Using VASP 6.6.1 with PBEsol, the lattice parameter a, static permittivity and formation energy were computed for 8 crystals of space group P3_121. The table below summarises the results.

\begin{tabular}{lrrr}
\hline
crystal & a (Å) & static relative permittivity & formation energy (eV/atom) \\
\hline
SnO2 & 5.2275 & 8.48 & -1.3800 \\
CO2 & 4.0281 & 8.43 & -0.8993 \\
GaAsO4 & 5.0046 & 6.49 & -1.5435 \\
GaPO4 & 4.9240 & 5.86 & -2.2088 \\
BPO4 & 4.4932 & 5.77 & -2.3911 \\
B2O3 & 4.3509 & 5.61 & -2.4496 \\
ZrO2 & 6.1972 & 5.35 & -3.1873 \\
AlPO4 & 4.9868 & 4.64 & -2.7262 \\
\hline
\end{tabular}

Of the crystals in the table, SnO2 had the highest static permittivity, at 8.48, and AlPO4 the lowest, at 4.64. On the whole, where the formation energy was higher, the static permittivity was higher too. This tendency did not hold for CO2 and SnO2. Although CO2 had the higher formation energy (-0.8993 eV/atom against -1.3800 eV/atom), its static permittivity of 8.43 was lower than the 8.48 of SnO2.